# Computed estimated Vickers hardness, elastic constant C33, elastic constant C12 and Debye temperature for a set of crystals of space group P3m1

The following table gathers calculated values of the estimated Vickers hardness, elastic constant C33, elastic constant C12 and Debye temperature for 10 crystals of space group P3m1. All of them come from PET-OMAD-S calculations carried out in UPET.

```
crystal,estimated Vickers hardness (GPa),C33 (GPa),C12 (GPa),elastic Debye temperature (K)
SiSn7,2.9,79,31.5,194
AlIn3Sb4,3.2,87,32.0,204
In3As2P,4.0,105,38.0,247
Si7Sn5,3.7,113,39.3,271
Ga2BSb3,4.7,126,35.7,265
Ga6As5P,5.7,134,40.3,321
Ga2SbP,4.7,136,43.4,287
Al2AsP,5.7,148,55.1,418
Al2InP2N,6.4,180,61.4,427
GaIn2N3,8.9,280,97.8,410
```

Of the crystals in the table, GaIn2N3 has the highest elastic constant C12, at 97.8 GPa, and SiSn7 the lowest, at 31.5 GPa. There is a general tendency for the elastic constant C12 to be higher where the elastic constant C33 is higher. A counterexample is provided by Ga2BSb3 and In3As2P. With an elastic constant C33 of 126 GPa, Ga2BSb3 lies above In3As2P at 105 GPa, but its elastic constant C12, at 35.7 GPa, is lower than the 38.0 GPa found for In3As2P.